# Computed minimum direct gaps of crystals that contain germanium

Here are minimum direct gaps for 17 crystals that contain germanium. The calculations used revPBE and were carried out in FLEUR. The input structures had been relaxed with PBEsol. The column of mean atomic mass comes from the chemical formula alone.

```
crystal            mean atomic mass (u)  minimum direct gap (eV)
GeTe (R3m)                       100.11                     0.52
Ge2TeSe (R-3m)                    87.96                     0.15
GeSe (R3m)                        75.80                     0.32
BaGaGeH (P3m1)                    70.17                     0.33
Si3Ge5Sn2 (I-4m2)                 68.48                     0.15
BaAlGeH (P3m1)                    59.49                     1.22
GeSnCO (R3m)                      54.84                     1.65
GeS (R3m)                         52.34                     0.31
SiGe (P3m1)                       50.36                     0.56
SiGe (Cm)                         50.36                     1.04
SiGe (wurtzite)                   50.36                     0.51
Ge3N4 (Fd-3m)                     39.13                     2.30
GeO2 (rutile)                     34.88                     1.68
SiGeO4 (P2_1/c)                   27.45                     3.10
SiGeO4 (Cmmm)                     27.45                     3.16
Si3GeO8 (C2/m)                    23.74                     3.97
Si3GeO8 (R-3)                     23.74                     2.95
```

The series GeS 0.31 eV, GeSe 0.32 eV, GeTe 0.52 eV replaces one element by the next one down its group. Each step raises the minimum direct gap. The mean atomic masses mostly run against the minimum direct gaps. A crystal with a larger minimum direct gap usually has a lower mean atomic mass. GeTe and Si3Ge5Sn2 run against this tendency. The minimum direct gap of GeTe is larger, at 0.52 eV against 0.15 eV. Yet its mean atomic mass is higher, at 100.11 u against 68.48 u. BaAlGeH and SiGe (wurtzite) likewise break the pattern. The minimum direct gap is larger for BaAlGeH (1.22 eV) than for SiGe (wurtzite) (0.51 eV). The mean atomic mass of BaAlGeH (59.49 u) is still higher than that of SiGe (wurtzite) (50.36 u). Compare GeTe with SiGe (wurtzite). Their minimum direct gaps nearly match, at 0.52 eV and 0.51 eV. Their mean atomic masses do not, at 100.11 u and 50.36 u. The mean minimum direct gap is 2.75 eV for the 6 crystals that contain oxygen. For the remaining crystals it is 0.67 eV. These calculations do not show whether each crystal can be made. Some of them exist only on paper.